Calculated effective hole mass, minimum direct gap and effective electron mass for 7 crystals that contain silicon. Method PW91, program SIESTA 5.4.2. Geometry from a prior relaxation with PBE.

```
crystal             hole mass (mₑ)  minimum direct gap (eV)  electron mass (mₑ)
Si4GeSn (Imm2)               0.145                    0.365               0.267
Si9Ge5 (Cm)                  0.162                    0.984               0.250
Zn4SiGeSn2N8 (P1)            0.452                    1.303               0.152
ZnSiN2 (R3m)                 0.565                    0.702               0.212
SiC (P6_3mc)                 0.620                    3.164               0.503
Si3N4 (P6_3/m)               1.001                    4.360               0.496
Si4BiSb3O14 (R-3m)           2.174                    2.422               0.389
```

Crystals with a larger minimum direct gap mostly have a larger effective hole mass as well. Si9Ge5 vs ZnSiN2: the minimum direct gap of Si9Ge5 is larger (0.984 eV vs 0.702 eV), its effective hole mass smaller (0.162 mₑ vs 0.565 mₑ). Contrary to the trend. 3 crystals contain germanium. Their mean effective hole mass is 0.253 mₑ, against 1.090 mₑ for the rest. Range of effective hole mass: from 0.145 mₑ for Si4GeSn to 2.174 mₑ for Si4BiSb3O14.